**The distance to the site's neighbours, density of states near the Fermi level and change in volume per atom of point defects in crystals that contain silicon**

Calculations with LDA, carried out in VASP, provide the distance to the site's neighbours, density of states near the Fermi level and change in volume per atom of the 9 point defects in crystals that contain silicon listed in the table below.

<table>
<tr><th>crystal</th><th>crystal structure</th><th>defect</th><th>mean distance to neighbours (Å)</th><th>DOS within 0.4 eV of the Fermi level (states/eV per atom)</th><th>change in volume (%)</th></tr>
<tr><td>Mg2PtSi</td><td>P6_3/mmc</td><td>Ni-doped, cell of 32 atoms</td><td>2.35</td><td>0.2</td><td>-1.01</td></tr>
<tr><td>CoSi2</td><td>fluorite</td><td>Cu-doped, cell of 24 atoms</td><td>2.37</td><td>0.3</td><td>1.06</td></tr>
<tr><td>NbSi2C3</td><td>P3m1</td><td>16.7% B</td><td>2.07</td><td>0.3</td><td>1.74</td></tr>
<tr><td>WMoSi3Ge</td><td>P4mm</td><td>8.33% Zn, +2% biaxial strain in the (001) plane</td><td>2.67</td><td>0.3</td><td>0.71</td></tr>
<tr><td>PtSi</td><td>Pnma</td><td>12.5% Zn</td><td>2.63</td><td>0.3</td><td>0.01</td></tr>
<tr><td>TaSiC2</td><td>P3m1</td><td>Al-doped, cell of 36 atoms</td><td>2.03</td><td>0.3</td><td>0.91</td></tr>
<tr><td>CoNiSi4</td><td>R-3m</td><td>25% As</td><td>2.59</td><td>0.3</td><td>6.51</td></tr>
<tr><td>Ni3PtSi4</td><td>R3</td><td>25% Ge</td><td>2.66</td><td>0.4</td><td>2.82</td></tr>
<tr><td>LaTi3Si4</td><td>Pm</td><td>12.5% Sb</td><td>2.82</td><td>0.6</td><td>3.35</td></tr>
</table>

The density of states near the Fermi level and the change in volume per atom tend to increase together: crystals with a higher density of states near the Fermi level mostly show a larger change in volume per atom. The tendency does not hold for Ni3PtSi4 with 25% Ge and CoNiSi4 with 25% As. The density of states near the Fermi level is 0.4 states/eV per atom for Ni3PtSi4 with 25% Ge and 0.3 states/eV per atom for CoNiSi4 with 25% As, but the change in volume per atom of Ni3PtSi4 with 25% Ge, 2.82 %, is smaller than the 6.51 % of CoNiSi4 with 25% As. The largest change in volume per atom in the table belongs to CoNiSi4 with 25% As, at 6.51 %, while the smallest is that of Ni-doped Mg2PtSi, at -1.01 %.